# Films with (001) faces: surface energy and mean nearest-neighbour distance

Each row is one of 13 films with (001) faces. The columns hold surface energy and mean nearest-neighbour distance. The values come from MACE-MPA-0 calculations run in MACE 0.3.16.

```
crystal,crystal structure,film,surface energy (J/m²),mean nearest-neighbour distance (Å)
MoSiGe(001),Cmcm,9.3 Å,1.540,2.575
LuScO3(001),C2/m,5.9 Å,0.831,2.093
FeCoNi(001),P2/m,6.1 Å,2.168,2.466
Ru2SiGe(001),P2_1,14.5 Å,1.927,2.408
HfN(001),rock salt,6.8 Å,1.430,2.231
Al4Ni3(001),C2/m,6.2 Å,1.895,2.412
Fe3Ni2(001),C2/m,5.5 Å,2.068,2.409
W2Mo(001),Fmmm,6.7 Å,3.180,2.728
PtSb2(001),Pa-3,9.8 Å,0.622,2.679
AuSb2(001),Pa-3,13.6 Å,0.340,2.767
NbSi2(001),I4/mmm,16.4 Å,1.922,2.644
Zr3HfO8(001),Immm,6.9 Å,0.595,2.022
ScP(001),rock salt,10.6 Å,0.859,2.616
```

Knowing the mean nearest-neighbour distance of a crystal here says little about its surface energy. The mean nearest-neighbour distance ranges from 2.022 Å for Zr3HfO8(001) to 2.767 Å for AuSb2(001).